### Films with (010) faces that contain nickel and their mean nearest-neighbour distance and surface energy

The table holds 11 films with (010) faces that contain nickel. It lists their mean nearest-neighbour distance and surface energy. LAMMPS 22 Jul 2025 was used to compute these with MEAM.

| crystal | crystal structure | film | mean nearest-neighbour distance (Å) | surface energy (J/m²) |
|---|---|---|---|---|
| Al3Ni(010) | P2_1/m | 4.3 Å | 2.42 | 1.26 |
| Fe3CoNi2(010) | C2/m | 7.2 Å | 2.43 | 2.12 |
| Fe3Co2Ni(010) | Cmmm | 5.8 Å | 2.45 | 2.28 |
| Fe5Ni(010) | Cmmm | 12.1 Å | 2.46 | 2.32 |
| Ni2Pt(010) | P2_1/m | 6.7 Å | 2.46 | 1.92 |
| NiCu5(010) | C2/m | 7.5 Å | 2.47 | 1.44 |
| FeNi(010) | Cmmm | 21.5 Å | 2.49 | 2.09 |
| Ni3Pd(010) | P2_1/m | 5.4 Å | 2.50 | 1.85 |
| VNi2(010) | Immm | 7.1 Å | 2.51 | 2.53 |
| Ni2Pd(010) | Immm | 5.3 Å | 2.53 | 1.82 |
| TiAl4Ni(010) | Amm2 | 7.8 Å | 2.62 | 1.43 |

The surface energy ranges from 1.26 J/m² to 2.53 J/m². The low end is Al3Ni(010). The high end is VNi2(010). The mean nearest-neighbour distance does not follow the surface energy in any clear way here. Among the crystals here, 4 contain iron. For these, the surface energy averages 2.20 J/m². For all others it averages 1.75 J/m².